The table lists the calculated lattice parameter b, lattice parameter a and band gap of 9 crystals of space group Cmmm that contain nitrogen, obtained with LDA in Quantum ESPRESSO.

\begin{tabular}{lrrr}
\hline
crystal & b (Å) & a (Å) & band gap (eV) \\
\hline
ScAlN2 & 8.08 & 7.567 & 2.42 \\
ScAlIn2N4 & 8.86 & 6.269 & 1.17 \\
Y3InN4 & 9.62 & 6.676 & 0.73 \\
Sc3InN4 & 8.99 & 6.287 & 0.64 \\
ScAlGa2N4 & 8.39 & 5.962 & 0.39 \\
Y2ScAlN4 & 9.33 & 6.454 & 0.25 \\
HfTi3N4 & 8.50 & 6.002 & 0.00 \\
ZrTi3N4 & 8.54 & 6.038 & 0.00 \\
Nb8C5N & 8.78 & 6.202 & 0.00 \\
\hline
\end{tabular}

Crystals with a larger band gap generally have a larger lattice parameter a. Although the band gap of ScAlGa2N4 is larger than that of Nb8C5N (0.39 eV against 0.00 eV), its lattice parameter a is smaller (5.962 Å against 6.202 Å). For the 5 crystals that contain scandium, the mean band gap is 0.97 eV, against 0.18 eV for the others. As a rule, LDA yields band gaps that are smaller than measured ones. Such calculations leave open whether every one of these crystals can be made, and some are known only on paper.